For 10 films with (100) faces, the minimum direct gap and electron affinity were computed at the PBEsol level in GPAW with local orbitals and are listed here.

| crystal | crystal structure | film | minimum direct gap (eV) | electron affinity (eV) |
|---|---|---|---|---|
| LiSbTe2(100) | P-42_1m | 7.3 Å | 1.01 | 4.01 |
| In2Te5(100) | I4/m | 8.0 Å | 1.21 | 3.92 |
| ZrHfO4(100) | I-4m2 | 6.0 Å | 3.69 | 3.16 |
| ZnO(100) | P4_2/mnm | 11.0 Å | 0.97 | 4.83 |
| SiO2(100) | Pna2_1 | 10.2 Å | 2.53 | 4.09 |
| SiGeSn(100) | Imm2 | 8.2 Å, H-capped | 0.96 | 3.40 |
| ZrTiO4(100) | C2/m | 12.1 Å | 3.02 | 4.47 |
| HfO2(100) | P4_2/nmc | 7.1 Å | 3.67 | 2.35 |
| TiO2(100) | I4_1/amd | 7.5 Å | 2.71 | 5.01 |
| MgTa2O6(100) | P4_2/mnm | 4.7 Å | 3.29 | 4.87 |

The electron affinity did not follow the minimum direct gap in any clear way here.